Each row of the table is one of 8 crystals of two elements. The columns hold density of states near the Fermi level and mean nearest-neighbour distance, and these were computed in VASP 6.6.1 with MS-PBEl.

| crystal | DOS within 0.2 eV of the Fermi level (states/eV per atom) | mean nearest-neighbour distance (Å) |
|---|---|---|
| NbAu2 (P6/mmm) | 0.301 | 2.69 |
| TaC (rock salt) | 0.302 | 2.23 |
| NbB2 (P6/mmm) | 0.334 | 2.01 |
| Au3Pd (Pmm2) | 0.343 | 2.81 |
| NbS (NiAs type) | 0.654 | 2.52 |
| PtMo (Pmma) | 0.657 | 2.72 |
| Mn2P (I4/mcm) | 1.001 | 2.26 |
| PdRu (P-3m1) | 1.283 | 2.66 |

The highest density of states near the Fermi level in this set belongs to PdRu, and the lowest density of states near the Fermi level belongs to NbAu2. Their values are 1.283 states/eV per atom and 0.301 states/eV per atom. The density of states near the Fermi level does not follow the mean nearest-neighbour distance in any obvious way. Neither one rises or falls with the other across the table.